Computed density and band gap of crystals that contain sodium

Collected below are the density and band gap of 12 crystals that contain sodium, obtained from r2SCAN calculations carried out with VASP. The mean atomic mass is not a calculated result. It follows directly from the chemical formula.

| crystal | density (g/cm³) | mean atomic mass (u) | band gap (eV) |
|---|---|---|---|
| NaSnBi2 (P4/mmm) | 8.0 | 139.91 | 0.0 |
| NaBiS2 (P4/mmm) | 5.4 | 74.02 | 0.0 |
| NaLiSn4As4 (P2/m) | 5.4 | 80.45 | 0.0 |
| NaSc2AgSe4 (P4/mmm) | 5.2 | 67.08 | 0.0 |
| NaAuBrCl (R3m) | 4.8 | 83.83 | 0.3 |
| Rb2NaInF6 (Fm-3m) | 4.3 | 42.27 | 6.4 |
| Na2CrNiF7 (Imma) | 3.6 | 26.33 | 3.0 |
| CsNa2CuSe2 (P4mm) | 3.5 | 66.73 | 0.8 |
| NaBr (Cmcm) | 3.1 | 51.45 | 4.5 |
| NaO (P-62m) | 2.7 | 19.49 | 2.5 |
| NaS4I (I4_1/amd) | 2.6 | 46.35 | 0.0 |
| NaN3 (P4/mmm) | 2.0 | 16.25 | 3.1 |

Where the band gap is larger, the mean atomic mass is usually lower. The tendency is not without exceptions. Thus NaAuBrCl has a larger band gap than NaSc2AgSe4 (0.3 eV against 0.0 eV), yet its mean atomic mass is higher: 83.83 u compared with 67.08 u. Another departure concerns NaBr, whose band gap of 4.5 eV is larger than the 2.5 eV of NaO. Even so, the mean atomic mass of NaBr (51.45 u) is higher than that of NaO (19.49 u).